Calculations with MACE-MPA-0 in MACE 0.3.16 give the elastic constant C33 and maximum zone-centre phonon frequency without LO shift of 7 crystals of space group P4_2/mmc, collected in the table.

```
crystal     C33 (GPa)  max. phonon at Γ, no LO shift (cm⁻¹)
CuO             321.6                                   459
BaSrHfTiO6      307.0                                   822
BaSrHfPbO6      262.7                                   736
MnPtGe          175.2                                   214
CuS             174.1                                   303
NbNiSi          166.9                                   245
CuSe            144.4                                   218
```

The elastic constant C33 spans from 144.4 GPa for CuSe to 321.6 GPa for CuO. Crystals with a higher maximum zone-centre phonon frequency without LO shift tend to have a higher elastic constant C33 as well. Compared with MnPtGe, NbNiSi has a higher maximum zone-centre phonon frequency without LO shift, 245 cm⁻¹ against 214 cm⁻¹, and nevertheless a lower elastic constant C33, 166.9 GPa against 175.2 GPa. Along the series CuO 321.6 GPa, CuS 174.1 GPa, CuSe 144.4 GPa, where one element moves down its group, the elastic constant C33 falls at each step. Averaged over the 3 crystals that contain oxygen, the elastic constant C33 is 297.1 GPa. The remaining crystals average 165.2 GPa.